Films that contain zinc: surface energy and mean nearest-neighbour distance

The table lists surface energy and mean nearest-neighbour distance for 21 films that contain zinc. All values were calculated with MACE-MPA-0 in MACE.

| crystal | crystal structure | film | surface energy (J/m²) | mean nearest-neighbour distance (Å) |
|---|---|---|---|---|
| Mg3Zn2O5(100) | C2/m | 13.0 Å | 2.2 | 2.041 |
| Zr4ZnPt(100) | C2/m | 21.4 Å | 1.9 | 2.877 |
| ZrHfZn(110) | I4mm | 9.1 Å | 1.6 | 2.872 |
| Ti2ZnAg(110) | P4/mmm | 8.0 Å | 1.4 | 2.749 |
| ZnCuPt2(110) | Heusler | 6.4 Å | 1.3 | 2.606 |
| Zn3Ni2Cu(110) | P4/mmm | 3.8 Å | 1.3 | 2.496 |
| Zn2NiCu(110) | P4/mmm | 3.8 Å | 1.2 | 2.510 |
| ScZnAlO4(11-20) | R3m | 4.8 Å | 1.2 | 1.884 |
| LiZnFe2As2(110) | Pmma | 5.8 Å | 1.0 | 2.425 |
| InGaZnO4(11-20) | R3m | 6.6 Å | 1.0 | 1.967 |
| ZnO(110) | P4_2/mnm | 5.9 Å | 0.8 | 1.912 |
| SrHfZn2(110) | P4/mmm | 4.9 Å | 0.8 | 2.883 |
| Mg3ZnO4(100) | I4/mmm | 8.5 Å | 0.7 | 2.116 |
| Li2ZnSi3(11-20) | P3m1 | 8.1 Å | 0.7 | 2.484 |
| ZnCdO2(11-20) | R3m | 6.9 Å | 0.6 | 1.994 |
| MgZnSeS(11-20) | R3m | 6.0 Å | 0.4 | 2.388 |
| ZnCuS2(010) | Pmc2_1 | 19.5 Å | 0.4 | 2.284 |
| Zn4CdSe5(100) | I-4m2 | 8.2 Å | 0.3 | 2.463 |
| MgZnSe2(10-10) | R-3m | 4.4 Å | 0.3 | 2.492 |
| ZnCdSe2(11-20) | P3m1 | 6.3 Å | 0.3 | 2.488 |
| MgZnCdTe3(11-20) | P3m1 | 9.1 Å | 0.2 | 2.721 |

Knowing the surface energy of a crystal in this table says little about its mean nearest-neighbour distance.